For 9 crystals of two elements, I calculated the maximum zone-centre phonon frequency without LO shift and Fermi velocity with PBEsol, using GPAW. The values are collected below.

```
crystal               max. phonon at Γ, no LO shift (cm⁻¹)  mean Fermi velocity (×10⁵ m/s)
CeMg (CsCl type)                                       227                            0.92
Co3W (Cu3Au type)                                      269                            2.31
GaFe (CsCl type)                                       262                            2.80
PdPt2 (P-3m1)                                          200                            3.51
TiIn (P4/mmm)                                          243                            3.66
NiAg3 (P4/mmm)                                         223                            5.37
LaGe2 (P6/mmm)                                         201                            5.44
Hg2Pt (P4/mmm)                                         166                           10.31
Al2Pd (antifluorite)                                   284                           10.57
```

I see no clear relation between the Fermi velocity and the maximum zone-centre phonon frequency without LO shift in this table. The maximum zone-centre phonon frequency without LO shift ranges from 166 cm⁻¹ for Hg2Pt to 284 cm⁻¹ for Al2Pd.